The table lists gap between filled and empty levels, substitution energy and distance to the site's neighbours for 13 silver-doped crystals that contain oxygen, all computed with PBEsol in the unnamed code.

| crystal | crystal structure | defect | gap between filled and empty levels (eV) | substitution energy (eV) | mean distance to neighbours (Å) |
|---|---|---|---|---|---|
| Cd3Cu2Sn3O8 | C2 | Ag-doped, cell of 32 atoms | 0.0 | 1.3 | 2.752 |
| Zn3CdSO3 | Pm | Ag-doped, +1.5% biaxial strain in the (001) plane, cell of 32 atoms | 0.1 | 2.3 | 2.330 |
| HfPbO3 | R3c | Ag-doped, cell of 30 atoms | 0.0 | 3.3 | 2.623 |
| TiZnO3 | R-3 | Ag-doped, cell of 40 atoms | 0.0 | 3.7 | 2.223 |
| Zn5CdO6 | P3m1 | Ag-doped, cell of 48 atoms | 0.0 | 3.8 | 2.203 |
| MgZn5O6 | P3m1 | Ag-doped, cell of 36 atoms | 0.0 | 3.9 | 2.211 |
| MgZn7O8 | Amm2 | Ag-doped, cell of 32 atoms | 0.0 | 3.9 | 2.192 |
| LiNbO3 | R3c | Ag-doped, cell of 40 atoms | 2.4 | 4.1 | 2.453 |
| MgMoO4 | C2/m | Ag-doped, cell of 24 atoms | 0.1 | 6.6 | 2.227 |
| Al2O3 | R-3c | Ag-doped, cell of 70 atoms | 0.6 | 9.5 | 2.106 |
| BaTiO3 | Amm2 | Ag-doped, cell of 40 atoms | 0.0 | 10.7 | 2.086 |
| SrTiO3 | I4/mcm | Ag-doped, cell of 40 atoms | 0.0 | 11.0 | 2.033 |
| Ta2O5 | C2/c | Ag-doped, cell of 28 atoms | 0.5 | 12.8 | 2.008 |

Ag-doped Cd3Cu2Sn3O8 has the largest distance to the site's neighbours (2.752 Å), Ag-doped Ta2O5 the smallest (2.008 Å). A higher substitution energy usually goes with a smaller distance to the site's neighbours.

Ag-doped LiNbO3 breaks the pattern relative to Ag-doped TiZnO3, with a higher substitution energy (4.1 eV vs 3.7 eV) but a larger distance to the site's neighbours (2.453 Å vs 2.223 Å). Split the table: the 3 crystals that contain cadmium average 2.428 Å in distance to the site's neighbours, the others 2.216 Å.

Only neutral defects are considered, and their energies assume atoms are exchanged with the pure elements.